# Computed data for films that contain tantalum: mean nearest-neighbour distance and surface energy

Listed below are the mean nearest-neighbour distance and surface energy of 6 films that contain tantalum. All values were calculated with PET-OMAD-S in UPET.

```
crystal              crystal structure    film  mean nearest-neighbour distance (Å)  surface energy (J/m²)
TaVO5(010)                      P2_1/m   7.5 Å                               1.7702                   0.56
Zr3Ta2C5(100)                     R-3m   5.6 Å                               2.0770                   4.24
Ti3Ta3Cu2Ru4(10-10)              P-3m1   3.8 Å                               2.4674                   2.35
TaSiGe(0001)                    P3_212  11.1 Å                               2.5941                   1.97
TaNbGa6(010)                      C2/m   5.7 Å                               2.6263                   1.59
TaW3(110)                        Fm-3m   9.0 Å                               2.6817                   3.33
```

Of all entries, TaW3(110) has the largest mean nearest-neighbour distance and TaVO5(010) the smallest mean nearest-neighbour distance, with 2.6817 Å and 1.7702 Å. The data show no clear connection between the mean nearest-neighbour distance and the surface energy.